**Bulk modulus, minimum optical phonon frequency and Young's modulus across a set of crystals of space group Amm2**

The table lists the bulk modulus, minimum optical phonon frequency and Young's modulus of 12 crystals of space group Amm2, all calculated with PET-OMAD-S in UPET 0.3.1.

```
crystal,bulk modulus (GPa),min. optical phonon at Γ (cm⁻¹),Young's modulus (GPa)
Ca2SnSb,40,40.28,51.41
Ca2GaSb,41,70.56,58.53
Al2In2BiAs3,52,26.66,59.61
TaCuSe3,73,53.82,73.44
Zr5HfTi4Si6,124,71.76,182.55
TaVSi4,162,125.18,183.52
TiTaAl4,122,164.67,184.33
LiB2C4,112,241.07,188.53
Ti3WSi8,146,117.08,220.91
TiSi3C4,194,175.09,268.09
V2Ru3MoSi3,233,77.70,268.71
TaNbB2,247,184.34,441.24
```

Taken over the whole table, a higher minimum optical phonon frequency is mostly found together with a higher Young's modulus. An exception is V2Ru3MoSi3 against TiTaAl4: V2Ru3MoSi3 has the higher Young's modulus of the two (268.71 GPa against 184.33 GPa), yet its minimum optical phonon frequency of 77.70 cm⁻¹ is lower than that of TiTaAl4 (164.67 cm⁻¹). A further case runs counter to this pattern. Of the two, TiSi3C4 has the higher Young's modulus (268.09 GPa, against 188.53 GPa for LiB2C4), and still its minimum optical phonon frequency is lower, with 175.09 cm⁻¹ compared with 241.07 cm⁻¹. Among these crystals, LiB2C4 has the highest minimum optical phonon frequency, at 241.07 cm⁻¹, while Al2In2BiAs3 has the lowest, at 26.66 cm⁻¹.